The table lists volume per atom and Poisson's ratio for 10 crystals that contain mercury, calculated at the PBEsol level with VASP 6.6.1.

| crystal | structure | volume per atom (Å³) | Poisson's ratio |
|---|---|---|---|
| MgHgTe2 | P3m1 | 34.030 | 0.359 |
| Na2HgSnSe3S | Cm | 26.710 | 0.368 |
| Mg3Hg | Cu3Au type | 20.654 | 0.321 |
| CdHg3S4 | P-43m | 25.352 | 0.378 |
| LaHg2 | P6/mmm | 25.145 | 0.297 |
| Ga2HgS4 | I-4 | 22.197 | 0.266 |
| MgZnHg2Se4 | Pmm2 | 26.539 | 0.359 |
| MgHg2S3 | P3m1 | 24.482 | 0.373 |
| Cd2Hg3Te4Se | Imm2 | 33.284 | 0.354 |
| HgSnTeSe | Pmm2 | 27.447 | 0.314 |

The Poisson's ratio of CdHg3S4, 0.378, is the highest Poisson's ratio listed, while that of Ga2HgS4, 0.266, is the lowest Poisson's ratio. No clear link between Poisson's ratio and volume per atom appears among these crystals.